**Calculated volume per atom and density in crystals that contain silicon**

Calculations with CHGNet 0.3.0 in the chgnet package gave volume per atom and density for 14 crystals that contain silicon. The table collects the results. The column of mean atomic mass needs no calculation. The formula fixes it.

| crystal | volume per atom (Å³) | mean atomic mass (u) | density (g/cm³) |
|---|---|---|---|
| Fe2SiSn (P-6m2) | 15.11 | 65 | 7.101 |
| TaW2Si4Ge2 (Cm) | 14.79 | 90 | 10.056 |
| NiSi (P2_13) | 11.48 | 43 | 6.274 |
| W2MoSi6 (C2/m) | 13.64 | 70 | 8.550 |
| Si2C (C2/m) | 13.28 | 23 | 2.843 |
| SiGeO4 (Pmn2_1) | 8.88 | 27 | 5.132 |
| SrAl2Si2 (P-3m1) | 22.97 | 40 | 2.859 |
| LaPd2Si2 (I4/mmm) | 18.51 | 82 | 7.319 |
| Si2SnCO8 (C2) | 12.83 | 26 | 3.395 |
| Ni4SiGeO8 (F-43m) | 9.97 | 33 | 5.516 |
| Fe5Si3 (P6_3/mcm) | 11.12 | 45 | 6.787 |
| LaRu3Si2 (P6/mmm) | 16.94 | 83 | 8.140 |
| Si5Ge3 (P3m1) | 21.64 | 45 | 3.437 |
| Si3Ge (P2/m) | 21.26 | 39 | 3.063 |

The density ranges from 2.843 g/cm³ for Si2C to 10.056 g/cm³ for TaW2Si4Ge2. Where the density is higher, the mean atomic mass is usually higher too. The tendency fails for SiGeO4 and SrAl2Si2. The density is 5.132 g/cm³ for SiGeO4 and 2.859 g/cm³ for SrAl2Si2. The mean atomic mass is 27 u for SiGeO4 and 40 u for SrAl2Si2, so that of SiGeO4 is lower. SrAl2Si2 is less dense than SiGeO4 despite its heavier atoms. The reason is the volume per atom. It is 22.97 Å³ for SrAl2Si2 and 8.88 Å³ for SiGeO4. Density equals the mean atomic mass divided by this volume. The comparison of Ni4SiGeO8 with Si5Ge3 gives one more exception. The density is 5.516 g/cm³ for Ni4SiGeO8 and 3.437 g/cm³ for Si5Ge3, so Ni4SiGeO8 has the higher value. The mean atomic mass is 33 u for Ni4SiGeO8 and 45 u for Si5Ge3, which makes it lower for Ni4SiGeO8. Si5Ge3 has heavier atoms than Ni4SiGeO8. Its density is nevertheless lower. The extra room per atom accounts for this, with 21.64 Å³ for Si5Ge3 and 9.97 Å³ for Ni4SiGeO8. Mass per atom divided by volume per atom gives the density.